## Calculated maximum atomic spin moment and gap between filled and empty levels of fluorine interstitials

For 8 fluorine interstitials, the maximum atomic spin moment and gap between filled and empty levels were calculated with PBE using VASP 6.6.1. The results are given in the table below. Prior to these calculations, the structures were relaxed with PBEsol.

| crystal | crystal structure | defect | max. spin moment of an atom (μB) | gap between filled and empty levels (eV) |
|---|---|---|---|---|
| ScAl2InO6 | R3 | F interstitial, cell of 41 atoms | 0.15 | 0.0 |
| ScNb2InO8 | P2 | F interstitial, cell of 25 atoms | 0.46 | 1.1 |
| SiGeO4 | P2_1 | F interstitial, cell of 25 atoms | 0.51 | 0.6 |
| GaF3 | R-3c | F interstitial, cell of 33 atoms | 0.63 | 1.8 |
| BeSO4 | I-4 | F interstitial, cell of 31 atoms | 0.19 | 0.0 |
| SiO2 | P1 | F interstitial, cell of 25 atoms | 0.66 | 0.7 |
| Si3PbO8 | C2 | F interstitial, cell of 25 atoms | 0.49 | 0.8 |
| K2PtF6 | P-3m1 | F interstitial, cell of 28 atoms | 0.40 | 0.5 |

On the whole, the gap between filled and empty levels and the maximum atomic spin moment rose together: crystals whose gap between filled and empty levels was larger mostly also had a larger maximum atomic spin moment. Compared with the F interstitial in SiGeO4, the F interstitial in ScNb2InO8 had a larger gap between filled and empty levels (1.1 eV against 0.6 eV) but a smaller maximum atomic spin moment (0.46 μB against 0.51 μB), contrary to the trend.